The maximum atomic spin moment and gap between filled and empty levels of point defects in crystals that contain oxygen

The table lists the calculated maximum atomic spin moment and gap between filled and empty levels of 11 point defects in crystals that contain oxygen, obtained at the DD-r2SCANH level with the unnamed code. All crystal structures had been relaxed beforehand using r2SCAN.

| crystal | crystal structure | defect | max. spin moment of an atom (μB) | gap between filled and empty levels (eV) |
|---|---|---|---|---|
| MgO2 | Pa-3 | Sc-doped, cell of 48 atoms | 0.16 | 0.00 |
| SnO2 | rutile | 3.12% As | 0.50 | 2.19 |
| SiO2 | rutile | Au-doped, cell of 48 atoms | 0.50 | 3.82 |
| CaTiGeO5 | C2/c | In-doped, cell of 32 atoms | 0.34 | 0.80 |
| LiNbO3 | R-3 | P-doped, cell of 40 atoms | 0.46 | 2.97 |
| ZnO | wurtzite | Au-doped, cell of 36 atoms | 0.37 | 1.86 |
| HfSiO4 | I4_1/amd | Ru-doped, cell of 48 atoms | 2.79 | 4.28 |
| Ag3SeNO3 | R3c | Ge-doped, cell of 32 atoms | 0.72 | 1.14 |
| MgO | rock salt | Rh-doped, cell of 54 atoms | 0.78 | 4.81 |
| LaGaSe2O | Pca2_1 | Ge-doped, cell of 40 atoms | 0.18 | 1.19 |
| KZn2BBr2O3 | R32 | B vacancy, cell of 35 atoms | 0.92 | 2.70 |

Crystals with a larger maximum atomic spin moment mostly had a larger gap between filled and empty levels as well. The tendency did not hold for Ge-doped Ag3SeNO3 and P-doped LiNbO3. Although Ge-doped Ag3SeNO3 had the larger maximum atomic spin moment, 0.72 μB against 0.46 μB, its gap between filled and empty levels was smaller (1.14 eV against 2.97 eV).

A similar departure appeared when the B vacancy in KZn2BBr2O3 was set beside Au-doped SiO2. Although the maximum atomic spin moment of the B vacancy in KZn2BBr2O3 was larger, at 0.92 μB to 0.50 μB, its gap between filled and empty levels was smaller, at 2.70 eV against 3.82 eV. The largest maximum atomic spin moment belonged to Ru-doped HfSiO4 (2.79 μB), the smallest to Sc-doped MgO2 (0.16 μB).